The following table holds calculated values of the work function and density of states near the Fermi level for 9 films that contain aluminium. The calculations were done with RPBE in SIESTA 5.4.2. All structures used here had first been relaxed with PBEsol.

```
crystal        crystal structure    film  work function (eV)  DOS within 0.2 eV of the Fermi level (states/eV per atom)
TaAl3(100)                I4/mmm  11.5 Å                4.01                                                        0.4
TiAl2(010)                  Cmmm  12.1 Å                3.88                                                        0.5
Al2CuRh(110)              P4/mmm   8.4 Å                4.44                                                        0.4
Ti2TaAl3(110)               Pmmm   4.6 Å                4.14                                                        1.3
Al3Cu4(11-20)               R-3m   6.7 Å                3.98                                                        0.3
Hf3AlN(110)                 Cmcm  12.6 Å                2.78                                                        0.7
Al4Ni3(001)                 C2/m  18.6 Å                4.22                                                        0.4
Al2CoIr(110)             Heusler   6.2 Å                4.65                                                        0.7
Al2CuAu(100)              P2_1/m  18.6 Å                4.14                                                        0.2
```

Within this table, the density of states near the Fermi level gives no clear indication of the work function.